**Distance to the site's neighbours and change in volume per atom across point defects in crystals that contain arsenic, as calculated**

UPET calculations at the PET-OMAD-S level supplied the distance to the site's neighbours and change in volume per atom of the 11 point defects in crystals that contain arsenic collected here.

```json
[
  {"crystal": "GaAlAs2", "crystal structure": "Cm", "defect": "25% Se, −0.8% biaxial strain in the (100) plane", "mean distance to neighbours (Å)": 2.54, "change in volume (%)": 1.461},
  {"crystal": "Al4Ga4Sb5As3", "crystal structure": "Cm", "defect": "Zn-doped, cell of 32 atoms", "mean distance to neighbours (Å)": 2.55, "change in volume (%)": -0.269},
  {"crystal": "AlInAs2", "crystal structure": "P-3m1", "defect": "5.56% Sn", "mean distance to neighbours (Å)": 2.96, "change in volume (%)": 1.654},
  {"crystal": "GaIn4As5", "crystal structure": "R3m", "defect": "N-doped, cell of 30 atoms", "mean distance to neighbours (Å)": 2.23, "change in volume (%)": -3.872},
  {"crystal": "Ga3As2P", "crystal structure": "Imm2", "defect": "Se-doped, cell of 30 atoms", "mean distance to neighbours (Å)": 2.54, "change in volume (%)": 1.208},
  {"crystal": "NaZnAs", "crystal structure": "P4/nmm", "defect": "25% Te, +2.25% biaxial strain in the (001) plane", "mean distance to neighbours (Å)": 2.82, "change in volume (%)": 4.117},
  {"crystal": "Al2In3As2P3", "crystal structure": "Cm", "defect": "11.1% Si", "mean distance to neighbours (Å)": 2.53, "change in volume (%)": 0.609},
  {"crystal": "Nb6AsP5", "crystal structure": "C2", "defect": "Ti-doped, cell of 60 atoms", "mean distance to neighbours (Å)": 2.50, "change in volume (%)": -0.128},
  {"crystal": "AlInSbAs", "crystal structure": "R3m", "defect": "Ge-doped, cell of 28 atoms", "mean distance to neighbours (Å)": 2.65, "change in volume (%)": 0.867},
  {"crystal": "Al4InSbAs4", "crystal structure": "Imm2", "defect": "Zn-doped, cell of 30 atoms", "mean distance to neighbours (Å)": 2.53, "change in volume (%)": -0.280},
  {"crystal": "Ta2AsP", "crystal structure": "Imm2", "defect": "25% Nb", "mean distance to neighbours (Å)": 2.57, "change in volume (%)": 0.264}
]
```

A larger distance to the site's neighbours generally goes with a larger change in volume per atom here, although individual crystals may not follow it. One pair that goes against it is Zn-doped Al4Ga4Sb5As3 and Al2In3As2P3 with 11.1% Si. Although Zn-doped Al4Ga4Sb5As3 has the larger distance to the site's neighbours, 2.55 Å compared with 2.53 Å, its change in volume per atom of -0.269 % is smaller than the 0.609 % of Al2In3As2P3 with 11.1% Si. The 4 crystals that contain gallium have a mean distance to the site's neighbours of 2.46 Å, against 2.65 Å for the rest.